The table below has 13 cobalt-doped crystals in it. The columns are distance to the site's neighbours and change in volume per atom. None of it is measured. It all comes from HSE06 runs in the unnamed code.

| crystal | crystal structure | defect | mean distance to neighbours (Å) | change in volume (%) |
|---|---|---|---|---|
| Sb | R-3m | Co-doped, cell of 32 atoms | 2.74 | -3.2 |
| GaInTe2 | I4/mcm | Co-doped, cell of 32 atoms | 2.66 | -2.9 |
| Au5Sn | R32 | Co-doped, cell of 24 atoms | 2.89 | -1.8 |
| Ti | hcp | Co-doped, cell of 36 atoms | 2.83 | -1.5 |
| V3Ir | Pm-3n | Co-doped, cell of 32 atoms | 2.61 | -1.0 |
| Ga5Ni | I4/mcm | Co-doped, cell of 24 atoms | 2.54 | -0.7 |
| SrPdAs | P6_3/mmc | Co-doped, cell of 24 atoms | 2.35 | -0.6 |
| AlPt | P2_13 | Co-doped, cell of 64 atoms | 2.55 | -0.5 |
| FePt3 | P4/mmm | Co-doped, cell of 32 atoms | 2.72 | -0.4 |
| WN | WC type | Co-doped, cell of 36 atoms | 2.25 | -0.4 |
| Si | Cmcm | Co-doped, cell of 60 atoms | 2.34 | -0.2 |
| Mn2Al | I4/mmm | Co-doped, cell of 27 atoms | 2.42 | -0.1 |
| SiC | P3m1 | Co-doped, cell of 40 atoms | 1.95 | 0.5 |

Put the change in volume per atom next to the distance to the site's neighbours. Mostly, when one goes up, the other goes down. Here's an exception. The change in volume per atom of Co-doped FePt3, -0.4 %, is larger than the -0.7 % of Co-doped Ga5Ni. Even so, the distance to the site's neighbours of Co-doped FePt3 is larger: 2.72 Å, where Co-doped Ga5Ni has 2.54 Å.

One more case is Co-doped Mn2Al against Co-doped WN. The change in volume per atom goes -0.1 % for Co-doped Mn2Al and -0.4 % for Co-doped WN. The distance to the site's neighbours goes 2.42 Å for Co-doped Mn2Al and 2.25 Å for Co-doped WN. So Co-doped Mn2Al has the larger change in volume per atom, but its distance to the site's neighbours is larger. The change in volume per atom runs from -3.2 % for Co-doped Sb up to 0.5 % for Co-doped SiC.